The table below lists the maximum atomic spin moment and substitution energy of 6 point defects in crystals that contain selenium, all calculated with r2SCAN in the unnamed code.

```
crystal,crystal structure,defect,max. spin moment of an atom (μB),substitution energy (eV)
KNi2Se2,I4/mmm,"Mn-doped, cell of 25 atoms",3.92,-1.725
Cd2TeSe,P-4m2,"V-doped, cell of 32 atoms",2.44,0.532
InCuSe2,I-42d,"Co-doped, cell of 40 atoms",2.30,1.117
Cu2ZnSnSe4,I-4,"Re-doped, cell of 40 atoms",0.60,2.425
MgSe,wurtzite,"Na-doped, cell of 36 atoms",0.15,2.460
GaInSe2,–,"Zn-doped, sheet, cell of 32 atoms",0.08,0.832
```

On the whole, the substitution energy falls as the maximum atomic spin moment rises: where the maximum atomic spin moment is larger, the substitution energy is usually lower. You can see an exception in Re-doped Cu2ZnSnSe4 and Zn-doped GaInSe2: Re-doped Cu2ZnSnSe4 has the larger maximum atomic spin moment of the two, 0.60 μB compared with 0.08 μB, and still its substitution energy (2.425 eV) is higher than that of Zn-doped GaInSe2 (0.832 eV). Of all the crystals here, Na-doped MgSe has the highest substitution energy (2.460 eV), while Mn-doped KNi2Se2 has the lowest (−1.725 eV).

The defects are taken to be neutral, with energies given for atoms exchanged with the pure elements.